**The minimum optical phonon frequency, maximum zone-centre phonon frequency without LO shift and lattice parameter a of crystals of space group P-6m2 that contain selenium**

For 8 crystals of space group P-6m2 that contain selenium, the minimum optical phonon frequency, maximum zone-centre phonon frequency without LO shift and lattice parameter a given below were calculated with r2SCAN+D3(BJ) using the unnamed code.

```
crystal	min. optical phonon at Γ (cm⁻¹)	max. phonon at Γ, no LO shift (cm⁻¹)	a (Å)
WMo3Se8	16.77	357	3.30
InSe	17.61	229	4.02
Ga2TeSe	18.17	299	3.92
WTeSe	22.31	298	3.41
TaMoSe2S2	22.81	400	3.31
WMoTe2Se2	24.63	342	3.42
MoTeSe	25.30	342	3.41
WMoSe2S2	28.21	463	3.23
```

- A larger lattice parameter a tends to go with a lower maximum zone-centre phonon frequency without LO shift, although not in every case.
- WMoTe2Se2 has a larger lattice parameter a than WTeSe (3.42 Å against 3.41 Å), yet its maximum zone-centre phonon frequency without LO shift is higher, at 342 cm⁻¹ against 298 cm⁻¹.
- The mean lattice parameter a is 3.33 Å for the 5 crystals that contain molybdenum and 3.78 Å for all other crystals in the table.
- Of all entries, the largest lattice parameter a belongs to InSe (4.02 Å) and the smallest lattice parameter a to WMoSe2S2 (3.23 Å).